**Minimum optical phonon frequency, lattice parameter a and density for a set of crystals of space group P-6m2**

The values below are calculated, not measured. They give the minimum optical phonon frequency, lattice parameter a and density of 6 crystals of space group P-6m2, from PBEsol+D3(BJ)-ATM runs in the unnamed plane-wave code.

<table>
<tr><th>crystal</th><th>min. optical phonon at Γ (cm⁻¹)</th><th>a (Å)</th><th>density (g/cm³)</th></tr>
<tr><td>WMoSe2S2</td><td>36.0</td><td>3.173</td><td>7.9</td></tr>
<tr><td>AlGaIn2O6</td><td>88.0</td><td>3.278</td><td>6.3</td></tr>
<tr><td>AlGaIn2Se6</td><td>-119.7</td><td>4.132</td><td>5.6</td></tr>
<tr><td>GaInS2</td><td>25.1</td><td>3.672</td><td>4.6</td></tr>
<tr><td>AlGaIn2S6</td><td>-118.9</td><td>3.919</td><td>4.3</td></tr>
<tr><td>GeSiC2</td><td>52.2</td><td>3.150</td><td>3.7</td></tr>
</table>

The minimum optical phonon frequency is highest for AlGaIn2O6 (88.0 cm⁻¹) and lowest for AlGaIn2Se6 (-119.7 cm⁻¹). As a rule, the minimum optical phonon frequency is lower where the lattice parameter a is larger. The rule does not always hold. Compare AlGaIn2O6 and WMoSe2S2: lattice parameter a 3.278 Å and 3.173 Å, minimum optical phonon frequency 88.0 cm⁻¹ and 36.0 cm⁻¹. Here the crystal with the larger lattice parameter a has the higher minimum optical phonon frequency, against the trend. The minimum optical phonon frequency decreases steadily along AlGaIn2O6 88.0 cm⁻¹, AlGaIn2S6 -118.9 cm⁻¹, AlGaIn2Se6 -119.7 cm⁻¹. Here one element goes down a group of the periodic table. The mean minimum optical phonon frequency is -50.2 cm⁻¹ for the 3 crystals that contain aluminium, and 37.8 cm⁻¹ for the rest. Imaginary phonon frequencies are written here as negative numbers. If a structure has one, it is not stable in this form.